Computed transverse speed of sound, elastic constant C12 and maximum zone-centre phonon frequency without LO shift of crystals of space group I4/m

This entry collects the transverse speed of sound, elastic constant C12 and maximum zone-centre phonon frequency without LO shift of 7 crystals of space group I4/m. All values come from MACE-MPA-0 calculations run in MACE 0.3.16.

| crystal | transverse speed of sound (km/s) | C12 (GPa) | max. phonon at Γ, no LO shift (cm⁻¹) |
|---|---|---|---|
| Mg4ZnO5 | 4.963 | 87.31 | 491.6 |
| Ca4ZnO5 | 4.058 | 80.74 | 420.4 |
| Mg4ZnS5 | 3.887 | 42.90 | 281.3 |
| NbNi4 | 3.074 | 153.82 | 219.6 |
| Mg4ZnSe5 | 2.986 | 37.15 | 213.9 |
| Ba4SrO5 | 2.547 | 41.21 | 284.9 |
| Ag4Mo | 1.898 | 75.56 | 151.9 |

Of the crystals in the table, Mg4ZnO5 has the highest transverse speed of sound, at 4.963 km/s, and Ag4Mo has the lowest, at 1.898 km/s. Crystals with a higher transverse speed of sound tend to have a higher maximum zone-centre phonon frequency without LO shift as well, though the trend is not strict. Among the crystals that break the pattern are NbNi4 and Ba4SrO5, where a higher transverse speed of sound for NbNi4 (3.074 km/s against 2.547 km/s) goes with a lower maximum zone-centre phonon frequency without LO shift (219.6 cm⁻¹ against 284.9 cm⁻¹). For Mg4ZnO5 4.963 km/s, Mg4ZnS5 3.887 km/s, Mg4ZnSe5 2.986 km/s, the transverse speed of sound drops at every step as the changing element moves further down its group. Taking only the 4 crystals that contain zinc, the transverse speed of sound averages 3.974 km/s, whereas the others average 2.506 km/s.